For 9 crystals that contain sulfur, the mean nearest-neighbour distance and band gap were calculated with WC, using GPAW 26.7.0, and are given in the following table.

```
crystal     structure  mean nearest-neighbour distance (Å)  band gap (eV)
AlGa3Te2S4         Cm                                 2.35           1.93
MnS            Cmc2_1                                 2.32           1.12
WS2             Fd-3m                                 2.42           0.00
Li2Ga2Se3S         C2                                 2.38           2.22
ZnHgS2         P6_3mc                                 2.38           0.36
ZnS            P6_3mc                                 2.32           2.07
TaS4           P4/mcc                                 2.26           0.00
BeSnSeS          P3m1                                 2.37           0.94
SiS2           rutile                                 2.24           0.00
```

Within this table, the mean nearest-neighbour distance and the band gap show no clear relation.